**Formation energies in a set of crystals of four elements**

Below are the formation energies of 9 crystals of four elements. We calculated them with PBEsol, using VASP. Unlike the other values, the mean atomic mass is simply worked out from the formula.

<table>
<tr><th>crystal</th><th>structure</th><th>mean atomic mass (u)</th><th>formation energy (eV/atom)</th></tr>
<tr><td>BaEuTi2O6</td><td>P4/mmm</td><td>48.1</td><td>−3.265</td></tr>
<tr><td>HfV2WO8</td><td>Pmmm</td><td>49.4</td><td>−2.539</td></tr>
<tr><td>Ca6As2TeC</td><td>P4/mmm</td><td>53.0</td><td>−0.286</td></tr>
<tr><td>Zr2TiTaSi8</td><td>Amm2</td><td>53.0</td><td>−0.633</td></tr>
<tr><td>ScRu2BiO6</td><td>P4/mmm</td><td>55.2</td><td>−1.204</td></tr>
<tr><td>RbInPdO3</td><td>Imm2</td><td>59.1</td><td>−0.894</td></tr>
<tr><td>NbVW2Si5</td><td>Cm</td><td>72.4</td><td>−0.355</td></tr>
<tr><td>Mg4In8SbAs3</td><td>Cm</td><td>85.1</td><td>−0.116</td></tr>
<tr><td>ZnHg2SeS2</td><td>P1</td><td>101.6</td><td>−0.362</td></tr>
</table>

On the whole, a crystal with a higher mean atomic mass also has a higher formation energy. This is a tendency, not a law. RbInPdO3 and Ca6As2TeC break the pattern. With 59.1 u against 53.0 u, RbInPdO3 has the higher mean atomic mass. Its formation energy of −0.894 eV/atom is lower than the −0.286 eV/atom of Ca6As2TeC. The mean formation energy is −1.976 eV/atom for the 4 crystals that contain oxygen, and −0.350 eV/atom for the rest.